**Table of change in volume per atom and density of states near the Fermi level for zinc-doped crystals**

This table covers 14 zinc-doped crystals. For each crystal it gives change in volume per atom and density of states near the Fermi level. The values come from PBEsol calculations run in VASP.

| crystal | crystal structure | defect | change in volume (%) | DOS within 0.4 eV of the Fermi level (states/eV per atom) |
|---|---|---|---|---|
| Sc2Al | P6_3/mmc | Zn-doped, cell of 36 atoms | -0.3 | 1.09 |
| Cu3Se2 | P-42_1m | Zn-doped, cell of 30 atoms | 0.9 | 0.53 |
| AlFe2O4 | spinel | Zn-doped, cell of 28 atoms | -4.7 | 0.52 |
| Al2CoRu | R-3m | Zn-doped, cell of 32 atoms | 1.2 | 0.48 |
| Ti2AlN | P6_3/mmc | Zn-doped, cell of 32 atoms | 0.0 | 0.45 |
| CuAuSn2 | R3 | Zn-doped, cell of 24 atoms | -0.6 | 0.35 |
| Hf2InC | P6_3/mmc | Zn-doped, cell of 32 atoms | -0.7 | 0.32 |
| YAl3 | Cu3Au type | Zn-doped, cell of 32 atoms | -0.2 | 0.30 |
| AgAuPd2Sn2 | P-3m1 | Zn-doped, cell of 36 atoms | -0.2 | 0.30 |
| Ga3Pt5 | Cmmm | Zn-doped, cell of 32 atoms | -0.3 | 0.28 |
| Al2Cu | antifluorite | Zn-doped, cell of 24 atoms | -0.2 | 0.28 |
| NiSi2 | Immm | Zn-doped, +2% biaxial strain in the (110) plane, cell of 24 atoms | -0.1 | 0.26 |
| YCuAs2 | P4/nmm | Zn-doped, cell of 32 atoms | -0.2 | 0.22 |
| CuBiTeO | P4/nmm | Zn-doped, cell of 32 atoms | 1.3 | 0.13 |

Knowing the change in volume per atom of a crystal in this table says little about its density of states near the Fermi level. The mean density of states near the Fermi level is 0.52 states/eV per atom for the 6 crystals that contain aluminium and 0.30 states/eV per atom for all others.